## Table of distance to the site's neighbours, substitution energy and change in volume per atom for point defects in crystals that contain magnesium

The distance to the site's neighbours, substitution energy and change in volume per atom of 10 point defects in crystals that contain magnesium are given below. These values come from calculations with PET-OMAD-S+D3(BJ) in UPET.

```
crystal     crystal structure                      defect  mean distance to neighbours (Å)  substitution energy (eV)  change in volume (%)
MgZnCdTe3              P6_3mc  As-doped, cell of 36 atoms                             2.50                      1.35                -1.185
MgSnSeS                   R3m  Al-doped, cell of 28 atoms                             2.52                      1.13                -0.709
Mg5ZnO6                  C2/m  Al-doped, cell of 24 atoms                             1.98                      1.80                 0.237
MgZn5Te3S3               P3m1  Se-doped, cell of 36 atoms                             2.48                      0.31                 0.707
MgGa2SnAs4              I-42m  Hg-doped, cell of 40 atoms                             2.59                      1.13                 0.893
Mg2SeS                    R3m  Br-doped, cell of 32 atoms                             2.69                      0.20                 1.004
Mg3AsP                   Pmm2  Sb-doped, cell of 30 atoms                             2.75                      2.96                 2.091
MgGeP2                  I-42d  Bi-doped, cell of 32 atoms                             2.60                      1.56                 2.431
CaMg3O8                   R-3  Sr-doped, cell of 48 atoms                             2.42                     -0.10                 2.748
MgZnO2                    R3m  La-doped, cell of 32 atoms                             2.27                      1.45                 4.637
```

Plotting the distance to the site's neighbours against the change in volume per atom would give a scattered picture. In this table the two show no clear connection. Of all the crystals, La-doped MgZnO2 has the largest change in volume per atom, with 4.637 %. At the other end stands As-doped MgZnCdTe3, with -1.185 %. Consider only the 3 crystals that contain oxygen. Their mean change in volume per atom comes to 2.541 %. The remaining crystals give a mean of 0.747 %. Two conventions apply. The defects are neutral. Their energies are for atoms exchanged with the pure elements.